The table lists 9 point defects in crystals that contain hafnium. For each, it gives the maximum shift of a host atom and gap between filled and empty levels. All values were calculated with r2SCAN+D3(BJ)-ATM in the unnamed code.

| crystal | crystal structure | defect | max. shift of a host atom (Å) | gap between filled and empty levels (eV) |
|---|---|---|---|---|
| Zr2HfTiSi4O16 | C2 | O vacancy (site 3 of 8), cell of 23 atoms | 0.2 | 1.16 |
| Hf2SeS3 | P3m1 | S interstitial, cell of 25 atoms | 1.0 | 1.03 |
| HfSF2 | P4/mmm | F vacancy, cell of 31 atoms | 0.1 | 1.02 |
| Zr2HfTiO8 | I-4 | Ti vacancy, cell of 47 atoms | 0.2 | 0.82 |
| HfPtSi | half-Heusler | Pt vacancy, cell of 23 atoms | 0.3 | 0.75 |
| Hf5Se9S | P3m1 | Cu interstitial, cell of 61 atoms | 0.2 | 0.00 |
| Hf3N4 | I-43d | Hf vacancy, cell of 27 atoms | 0.8 | 0.00 |
| ZrHf2TiO8 | P-42m | Cu interstitial, cell of 49 atoms | 0.1 | 0.00 |
| ThHf2O6 | P-31m | Li interstitial, cell of 28 atoms | 0.2 | 0.00 |

In this set, the maximum shift of a host atom does not follow the gap between filled and empty levels in any clear way. A similar gap between filled and empty levels does not mean a similar maximum shift of a host atom. The S interstitial in Hf2SeS3 has 1.03 eV and the F vacancy in HfSF2 has 1.02 eV. Yet their maximum shift of a host atom values are 1.0 Å and 0.1 Å.